Formation energy and lattice parameter a of crystals of space group I4mm that contain silver

The table lists the formation energy and lattice parameter a of 6 crystals of space group I4mm that contain silver, calculated with rVV10 in the unnamed code. Unlike the calculated properties, the mean atomic mass requires nothing beyond the formula.

| crystal | mean atomic mass (u) | formation energy (eV/atom) | a (Å) |
|---|---|---|---|
| Zr4Ti4CdAg3 | 82.7 | -0.0581 | 4.98 |
| Zr4Ti4Ag3Hg | 90.0 | -0.0667 | 5.00 |
| CdAgSb3 | 117.1 | 0.1713 | 4.01 |
| Zr4Ti4CuAg3 | 78.6 | -0.0577 | 4.95 |
| Zr4Ti4ZnAg3 | 78.8 | -0.0705 | 4.96 |
| Zr4Ti4Ag3Au | 89.7 | -0.1386 | 4.99 |

The lattice parameter a is largest for Zr4Ti4Ag3Hg (5.00 Å) and smallest for CdAgSb3 (4.01 Å). As a rule, a larger lattice parameter a goes with a lower formation energy, though not in every case. Compare Zr4Ti4CdAg3 (lattice parameter a 4.98 Å, formation energy -0.0581 eV/atom) with Zr4Ti4ZnAg3 (lattice parameter a 4.96 Å, formation energy -0.0705 eV/atom). The lattice parameter a is larger for Zr4Ti4CdAg3, but the formation energy is higher, contrary to the tendency.